Calculations with HSE06 in the unnamed plane-wave code supply the change in volume per atom and density of states near the Fermi level of the 11 point defects in crystals that contain aluminium shown below.

\begin{tabular}{lrrrr}
\hline
crystal & crystal structure & defect & change in volume (\%) & DOS within 0.4 eV of the Fermi level (states/eV per atom) \\
\hline
Ti3AlC & Pm-3m & Cd-doped, cell of 35 atoms & 0.56 & 0.434 \\
Sr2AlGa3Au4 & C222 & Pd-doped, cell of 30 atoms & -0.46 & 0.391 \\
AlPt3 & P4/mbm & Ag-doped, cell of 32 atoms & 0.46 & 0.378 \\
Nb2AlMo2C3 & P6\_3/mmc & 25\% W & 0.06 & 0.357 \\
Al2Cu & I4/mcm & 25\% Nb & 6.99 & 0.328 \\
TiAl3 & I4/mmm & 8.33\% In & 2.99 & 0.292 \\
Nb2Al3Cu & P6\_3/mmc & 16.7\% Pd & 0.56 & 0.245 \\
AlGa8Ni6 & R-3 & Zn-doped, cell of 30 atoms & 0.06 & 0.219 \\
AlIr & CsCl type & Au-doped, cell of 32 atoms & 1.35 & 0.214 \\
NbAl5Ni2 & I4/mmm & Fe-doped, cell of 32 atoms & -0.37 & 0.200 \\
Al3Ru4Mo & I4/mmm & Ag-doped, cell of 32 atoms & 1.03 & 0.153 \\
\hline
\end{tabular}

No clear relation between the density of states near the Fermi level and the change in volume per atom can be discerned in this table. At the upper end of the range in density of states near the Fermi level stands Cd-doped Ti3AlC, with 0.434 states/eV per atom. At the lower end stands Ag-doped Al3Ru4Mo, with 0.153 states/eV per atom.